For 7 crystals of three elements, we calculated the minimum direct gaps with LDA+SOC, using GPAW. The results are collected in the table that follows. These calculations start from structures that had already been relaxed, using PBE rather than the method applied here. Unlike the other columns, the mean atomic mass requires no calculation of the crystal. The formula alone fixes it.

```
crystal	mean atomic mass (u)	minimum direct gap (eV)
ScBN2 (P3m1)	20.9	1.98
Al2GaP3 (Cm)	36.1	1.57
ScInN2 (P3m1)	46.9	1.33
AlGa3P4 (Cm)	45.0	1.24
B4Sb3P (P-43m)	54.9	0.83
NaMgAs (P4/nmm)	40.7	0.71
Cd2SeS (P3m1)	84.0	0.28
```

As a rule of thumb, the mean atomic mass runs against the minimum direct gap here. A crystal whose minimum direct gap is larger mostly has a mean atomic mass that is lower. One exception is ScInN2. Its minimum direct gap of 1.33 eV is larger than the 0.71 eV of NaMgAs, but its mean atomic mass, at 46.9 u, is higher than that of NaMgAs, at 40.7 u. The largest minimum direct gap belongs to ScBN2 (1.98 eV), while Cd2SeS has the smallest (0.28 eV).